We computed formation energy and volume per atom with PBE+D3(BJ) in VASP for 12 crystals that contain boron, and the table gives the results.

```
crystal	structure	formation energy (eV/atom)	volume per atom (Å³)
AlB2As3	P-3m1	0.22	16.208
Ga3B3PN5	P3m1	-0.41	9.667
LiBS2	R3m	-0.66	14.636
Ga2B4AsN5	P3m1	-0.48	10.785
Al2B4PN5	P-3m1	-0.29	11.188
ScB2N3	P-6m2	-0.34	11.256
InB5P6	P-62m	0.23	16.884
InBSbN	R3m	0.10	17.271
ScB5P6	P-62m	0.20	15.459
B5SbN6	R32	-0.47	10.434
AlB3N4	P-43m	-1.06	6.957
AlGa2B3P6	P3m1	0.10	16.207
```

At one end of the formation energy range we find InB5P6 with 0.23 eV/atom, and at the other end AlB3N4 with -1.06 eV/atom. The volume per atom and the formation energy tend to go up together: where the volume per atom is larger, the formation energy is mostly higher as well. Look at LiBS2 and Ga3B3PN5 to see that the rule is not strict: LiBS2 has a larger volume per atom (14.636 Å³ against 9.667 Å³), but a lower formation energy (-0.66 eV/atom against -0.41 eV/atom). Averaged over the 7 crystals that contain nitrogen, the formation energy is -0.42 eV/atom, compared with 0.02 eV/atom for the rest.

Whether all of these crystals can be made is not something these calculations show. A few of them exist only on paper.